## Mean nearest-neighbour distance and surface energy: results for films that contain nickel

The table below lists mean nearest-neighbour distance and surface energy for 13 films that contain nickel, calculated with EAM in LAMMPS.

```
crystal	crystal structure	film	mean nearest-neighbour distance (Å)	surface energy (J/m²)
Al4Ni3(001)	C2/m	4.6 Å	2.37	1.42
Fe3Ni2(100)	C2/m	5.7 Å	2.39	1.94
Fe2CoNi(110)	P4/mmm	4.1 Å	2.43	1.66
FeNi6(100)	C2/m	8.2 Å	2.47	1.94
CoNi2Pd(010)	C2/m	3.9 Å	2.47	1.98
NiCu(001)	C2/m	12.7 Å	2.49	1.73
CoNi2Cu3(110)	Pmmm	8.2 Å	2.49	1.63
NiPt2(0001)	CdI2 type	6.5 Å	2.51	2.44
FeNiPd(010)	Imm2	3.5 Å	2.53	1.76
Al5Ni2(11-20)	R-3m	4.3 Å	2.54	1.43
NiAg(11-20)	WC type	8.2 Å	2.54	1.16
TiNi3(0001)	P6_3/mmc	18.7 Å	2.55	1.73
NiPt(110)	P4/mmm	9.6 Å	2.57	2.48
```

Knowing mean nearest-neighbour distance gives no clear indication of surface energy for these crystals. Values of surface energy range from 1.16 J/m² for NiAg(11-20) to 2.48 J/m² for NiPt(110).